Calculated minimum direct gaps for crystals that contain oxygen

For 12 crystals that contain oxygen, the table gives the minimum direct gaps as calculated with r2SCAN+D3(BJ)-ATM in the unnamed plane-wave code. The structures were relaxed beforehand with PBE, a different method. Mean atomic masses come from the formulas, not from the calculations.

```
crystal              minimum direct gap (eV)  mean atomic mass (u)
Mg6ZnO7 (R-3m)                         4.049                  23.1
Ca3BAsO3 (P6_3/mmc)                    2.746                  31.7
MgAlInO4 (R3m)                         3.267                  32.9
TaSbP4O10 (Pc)                         1.920                  36.7
GeSnO4 (P2_1/c)                        1.411                  42.6
NaLiI6O16 (P-4)                        3.488                  43.6
TaVO5 (Pm)                             1.736                  44.6
HfTiO4 (C2/m)                          3.766                  48.4
HfTiO4 (P2/c)                          3.559                  48.4
Sr3BAsO3 (P6_3/mmc)                    2.605                  49.6
Ba4CaZr5O15 (Cmmm)                     3.860                  51.4
Ba3BAsO3 (P6_3/mmc)                    2.038                  68.2
```

Mg6ZnO7 tops the table in minimum direct gap with 4.049 eV, while GeSnO4 is at the bottom with 1.411 eV. No clear trend connects minimum direct gap with mean atomic mass in this table. With one element replaced by the next in its group, the minimum direct gap goes down each time: Ca3BAsO3 2.746 eV, Sr3BAsO3 2.605 eV, Ba3BAsO3 2.038 eV.